Values: minimum direct gaps of 8 crystals that contain oxygen, obtained from PBE calculations run in SIESTA. Each structure was first relaxed with PBEsol. The mean atomic mass follows directly from the formula.

```
crystal     structure  mean atomic mass (u)  minimum direct gap (eV)
YAlO3        P6_3/mmc                 32.78                    4.054
ZrSiGe2O6      P4/mmm                 36.06                    1.269
Sr2LaNbO6        Pmm2                 50.30                    2.801
ZrHf2SiO8         R3m                 50.36                    2.440
HfSn3O8          R-3m                 55.22                    1.899
Ba2LaSbO6         R-3                 63.13                    4.015
ZrTi2Pb3O9         Cm                 63.50                    2.559
ZrHfPb2O6        I4mm                 78.01                    2.638
```

In this table, minimum direct gap and mean atomic mass show no clear relation. Of all entries, YAlO3 has the largest minimum direct gap, at 4.054 eV, while ZrSiGe2O6 has the smallest, at 1.269 eV.

YAlO3 and Ba2LaSbO6 almost match in minimum direct gap (4.054 eV against 4.015 eV). Their mean atomic masses, 32.78 u and 63.13 u, do not. The 4 crystals that contain zirconium average 2.227 eV in minimum direct gap, the others 3.192 eV.